# Table of formation energy, density and mean nearest-neighbour distance for crystals that contain zirconium

For 9 crystals that contain zirconium, the formation energy, density and mean nearest-neighbour distance were calculated with optB86b-vdW using VASP 6.6.1. The results are given in the table. Values of the mean atomic mass were obtained from the formula, not from the calculations.

| crystal | structure | formation energy (eV/atom) | density (g/cm³) | mean nearest-neighbour distance (Å) | mean atomic mass (u) |
|---|---|---|---|---|---|
| ZrHfRe2Si2 | Amm2 | -0.7765 | 12.2 | 2.5843 | 116.38 |
| ZrSiC2 | P6_3mc | -0.0199 | 4.5 | 1.9790 | 35.83 |
| LuZrN2 | R-3m | -2.0372 | 9.8 | 2.3064 | 73.55 |
| ZrSiO4 | R-3m | -2.6504 | 5.3 | 1.9564 | 30.55 |
| ZrHfSi4 | F222 | -0.5490 | 6.5 | 2.6471 | 63.68 |
| ZrGeO4 | R-3m | -2.3866 | 6.2 | 2.1271 | 37.98 |
| ZrTi | P-3m1 | 0.0539 | 5.8 | 2.9180 | 69.55 |
| ZrN | rock salt | -1.9913 | 7.3 | 2.2890 | 52.62 |
| Zr4CN3 | C2/m | -1.7729 | 7.1 | 2.2940 | 52.37 |

The mean atomic mass tends to increase with the mean nearest-neighbour distance: crystals whose mean nearest-neighbour distance is larger mostly have a higher mean atomic mass. An exception is ZrHfSi4: its mean nearest-neighbour distance is larger than that of LuZrN2 (2.6471 Å against 2.3064 Å), yet its mean atomic mass is lower (63.68 u against 73.55 u). Likewise, the mean nearest-neighbour distance of ZrTi (2.9180 Å) is larger than that of ZrHfRe2Si2 (2.5843 Å), while the mean atomic mass of ZrTi (69.55 u) is lower than that of ZrHfRe2Si2 (116.38 u). ZrTi has the largest mean nearest-neighbour distance of all entries, 2.9180 Å, while ZrSiO4 has the smallest mean nearest-neighbour distance, 1.9564 Å.